# Calculated density, formation energy and volume per atom for crystals that contain platinum

Let's start with the table. It holds the density, formation energy and volume per atom of 12 crystals that contain platinum, all computed with SevenNet-0 in SevenNet.

```
crystal    structure  density (g/cm³)  formation energy (eV/atom)  volume per atom (Å³)
YAlPt2P       P4/nmm             9.60                       -1.00                18.583
Cr3Pt          Pm-3n            11.42                       -0.11                12.765
MnGaPt2      Heusler            14.16                       -0.51                15.095
YbPdPt4         Cmmm            16.04                       -0.57                18.284
NiPt3Si4          Pm            10.75                       -0.64                14.605
BaCaPt3O8        R3m             7.70                       -1.29                14.773
InCuAgPt        Pmmm            12.09                       -0.17                16.533
Pt2Sn3      P6_3/mmc            11.07                       -0.53                22.392
CrFePdPt        Pmm2            12.40                       -0.17                13.705
CoNiPtRu        Pmmm            13.39                        0.04                12.824
Rb2PtF6        P-3m1             4.97                       -2.12                17.834
Fe2NiPt       P4/mmm            12.05                       -0.10                12.594
```

The formation energy spans from -2.12 eV/atom for Rb2PtF6 up to 0.04 eV/atom for CoNiPtRu. In general, a higher formation energy comes with a smaller volume per atom in this table, with some exceptions. Not every pair fits. For Pt2Sn3 the formation energy is -0.53 eV/atom and for BaCaPt3O8 it is -1.29 eV/atom, so Pt2Sn3 is ahead there. Its volume per atom, however, is larger: 22.392 Å³ for Pt2Sn3, 14.773 Å³ for BaCaPt3O8.